# Bulk modulus and band gap of crystals of two elements

For 7 crystals of two elements, bulk modulus and band gap were computed using r2SCAN in the unnamed plane-wave code, and the results are collected below.

```
crystal,bulk modulus (GPa),band gap (eV)
CrN (Pmmn),267,0.3
Li2Te (antifluorite),28,4.1
RuO2 (rutile),280,0.0
Rb2S (antifluorite),18,2.4
YGa2 (AlB2 type),80,0.0
MnS (F-43m),66,0.8
ScAu (CsCl type),116,0.0
```

Broadly, where the bulk modulus is higher, the band gap is smaller. Not every pair fits. CrN has 267 GPa for the bulk modulus and YGa2 has 80 GPa, but the band gap of CrN (0.3 eV) is larger than that of YGa2 (0.0 eV).